For this exercise, the density and volume per atom of 18 crystals of space group P6/mmm were calculated with PBE, using VASP, and collected in the table below. The column for mean atomic mass did not come from the calculations. It was worked out from the formula.

| crystal | density (g/cm³) | volume per atom (Å³) | mean atomic mass (u) |
|---|---|---|---|
| GaTl5 | 5.8 | 51.75 | 181.94 |
| Ta2Ga | 13.4 | 17.79 | 143.87 |
| Ho3RuP | 7.3 | 28.63 | 125.37 |
| In5Mo2Te | 3.9 | 47.87 | 111.70 |
| HfTeSe5 | 7.2 | 22.99 | 100.14 |
| TaRuGe3 | 7.0 | 23.89 | 99.98 |
| CoSn | 8.6 | 17.12 | 88.82 |
| PrIrH2 | 9.5 | 14.58 | 83.79 |
| CdCo2 | 9.1 | 14.00 | 76.76 |
| GaAg3S2 | 3.9 | 32.45 | 76.24 |
| SbP2 | 5.3 | 19.35 | 61.24 |
| Ni2Si | 7.1 | 11.27 | 48.49 |
| Ti4C | 4.1 | 16.57 | 40.70 |
| CoSi2 | 5.1 | 12.51 | 38.37 |
| Al2B2As | 3.3 | 15.10 | 30.10 |
| Li3ZrN | 2.9 | 14.23 | 25.21 |
| Si3C | 3.2 | 12.59 | 24.07 |
| CsH6 | 1.3 | 25.66 | 19.85 |

- The highest density in the table belonged to Ta2Ga, at 13.4 g/cm³, while CsH6 had the lowest density, at 1.3 g/cm³.
- As a rule, though not without exceptions, the crystals with the higher mean atomic mass were also those with the higher density.
- One exception was GaTl5. Its mean atomic mass of 181.94 u was higher than the 83.79 u of PrIrH2, but its density of 5.8 g/cm³ was lower than the 9.5 g/cm³ of PrIrH2.
- For GaTl5 the mean atomic mass was higher than for PrIrH2, but the density was lower. The volume per atom explained this: 51.75 Å³ for GaTl5, 14.58 Å³ for PrIrH2. With density equal to mean atomic mass over volume per atom, the larger volume gave GaTl5 the lower value.
- We also recorded an exception for In5Mo2Te against Ni2Si. With mean atomic mass values of 111.70 u and 48.49 u, In5Mo2Te was the one with the higher mean atomic mass, but its density (3.9 g/cm³) was lower than that of Ni2Si (7.1 g/cm³).
- The crystal In5Mo2Te was the less dense of the two, although its atoms were heavier than those of Ni2Si. The reason was that they took up more room: the volume per atom was 47.87 Å³ against 11.27 Å³. Since density is the mean atomic mass divided by the volume per atom, the extra volume more than offset the extra mass.
- With a mean atomic mass of 76.76 u, CdCo2 was close to GaAg3S2 at 76.24 u. Their densities, however, were clearly apart, at 9.1 g/cm³ and 3.9 g/cm³.